For each of 8 point defects in crystals that contain phosphorus, the table gives the maximum shift of a host atom, defect formation energy and outward shift of the neighbours as calculated with rev-vdW-DF2 in VASP 6.6.1.

```
crystal,crystal structure,defect,max. shift of a host atom (Å),defect formation energy (eV),mean outward shift of neighbours (Å)
AlPSe4,I222,"Al vacancy, cell of 35 atoms",2.023,3.5,-0.6
BPS4,I222,"P vacancy, +2.4% biaxial strain in the (001) plane, cell of 35 atoms",0.462,2.7,-0.4
MnPS3,C2/m,"S vacancy (site 1 of 2), cell of 29 atoms",0.305,1.2,-0.3
Al2PN,R3m,"P vacancy, cell of 51 atoms",0.370,1.3,-0.2
MnNiP2S6,C2,"S vacancy (site 2 of 3), cell of 29 atoms",0.328,1.2,-0.2
NiPO3,C2/m,"Ni-on-P antisite, cell of 30 atoms",0.884,2.6,-0.2
Ni2SbPS6,P31m,"Sb-on-Ni antisite, cell of 30 atoms",0.382,0.9,0.3
PtPBr,P3m1,"Br-on-Pt antisite, cell of 27 atoms",0.572,1.0,0.5
```

On the whole, the defect formation energy falls as the outward shift of the neighbours rises. For the Ni-on-P antisite in NiPO3 and the S vacancy in MnPS3 the order is different: the Ni-on-P antisite in NiPO3 has the larger outward shift of the neighbours (-0.2 Å versus -0.3 Å), while its defect formation energy (2.6 eV) is higher than that of the S vacancy in MnPS3 (1.2 eV). Of all the entries, the Br-on-Pt antisite in PtPBr has the largest outward shift of the neighbours, at 0.5 Å. The smallest outward shift of the neighbours, -0.6 Å, is found for the Al vacancy in AlPSe4.

The defects are neutral, and their energies are for atoms exchanged with the pure elements.